Using VASP 6.6.1 with mBEEF, we computed the volume per atom, formation energy and band gap of 12 crystals that contain barium. The table gives the values.

| crystal | structure | volume per atom (Å³) | formation energy (eV/atom) | band gap (eV) |
|---|---|---|---|---|
| Ba2NiPtO6 | P3m1 | 14.6 | -1.8853 | 1.281 |
| Ba2ZrPdO6 | Fm-3m | 13.8 | -2.6736 | 1.618 |
| Ba2SrO3 | Cmcm | 19.6 | -2.8134 | 3.284 |
| BaSrTa2O6 | P4/mmm | 13.4 | -3.0623 | 0.000 |
| BaCaTa2O6 | P4/mmm | 13.2 | -3.0160 | 0.000 |
| BaSrZrPdO6 | F-43m | 13.4 | -2.6686 | 1.745 |
| BaNa2SiS4 | I-42m | 24.9 | -1.5341 | 3.688 |
| BaSr5O6 | P-62m | 17.8 | -2.8622 | 3.575 |
| Ba4ClF7 | Pm | 21.3 | -3.9678 | 6.891 |
| BaTa2PbO6 | P4/mmm | 13.5 | -2.5788 | 0.000 |
| Ba2MgS3 | P-3m1 | 27.5 | -1.9983 | 2.787 |
| BaAl2SnO6 | P4/mmm | 10.6 | -2.4330 | 0.000 |

There was a general trend in the table for the band gap to be larger when the volume per atom was larger. An exception to this was found in Ba2NiPtO6 compared with BaSrZrPdO6: 14.6 Å³ against 13.4 Å³ for the volume per atom, which is larger for Ba2NiPtO6, but 1.281 eV against 1.745 eV for the band gap, which is smaller for Ba2NiPtO6.